For 10 point defects in crystals that contain tin, we calculated gap between filled and empty levels and defect formation energy with r2SCAN, using VASP. The results are given in the following table.

```
crystal     crystal structure                                                             defect  gap between filled and empty levels (eV)  defect formation energy (eV)
Si3Sn                     R3m                                       Sn vacancy, cell of 27 atoms                                      0.00                          3.53
Si2Ge3Sn                 P3m1                         Si vacancy (site 2 of 4), cell of 47 atoms                                      0.00                          2.64
Si4GeSn                C222_1        Ge-on-Si antisite (next to 2 Ge and 2 Sn), cell of 24 atoms                                      0.60                         -0.08
Cs2SnI6                 Fm-3m                                  Ne interstitial, cell of 37 atoms                                      0.54                          0.32
GeSn2Te2Se               P3m1                 Ge-on-Sn antisite (next to 6 Te), cell of 24 atoms                                      0.45                          0.44
Si7Ge4Sn                   Cm                         Ge vacancy (site 1 of 4), cell of 23 atoms                                      0.00                          1.93
Ni20Sn3B6               Fm-3m                         Ni vacancy (3-fold site), cell of 28 atoms                                      0.00                          1.45
SnPb6Se6S                 R3m                         Pb vacancy (site 4 of 6), cell of 41 atoms                                      0.00                          1.89
Si2SnN4                    Cc                                  Li interstitial, cell of 29 atoms                                      0.00                          1.61
Si3Ge4Sn3                  Cm  Sn-on-Ge antisite (next to 2 Ge, 1 Si and 1 Sn), cell of 30 atoms                                      0.37                          0.16
```

- Among these crystals, the Sn vacancy in Si3Sn has the highest defect formation energy (3.53 eV), while the Ge-on-Si antisite in Si4GeSn has the lowest (-0.08 eV).
- There is a general tendency for the defect formation energy to be lower in crystals whose gap between filled and empty levels is larger.
- Not every pair follows the rule. For the Ne interstitial in Cs2SnI6 the gap between filled and empty levels is 0.54 eV and for the Sn-on-Ge antisite in Si3Ge4Sn3 it is 0.37 eV, yet the defect formation energy of the Ne interstitial in Cs2SnI6 (0.32 eV) is higher than that of the Sn-on-Ge antisite in Si3Ge4Sn3 (0.16 eV).

The defect energies are for neutral defects, with atoms exchanged with the pure elements.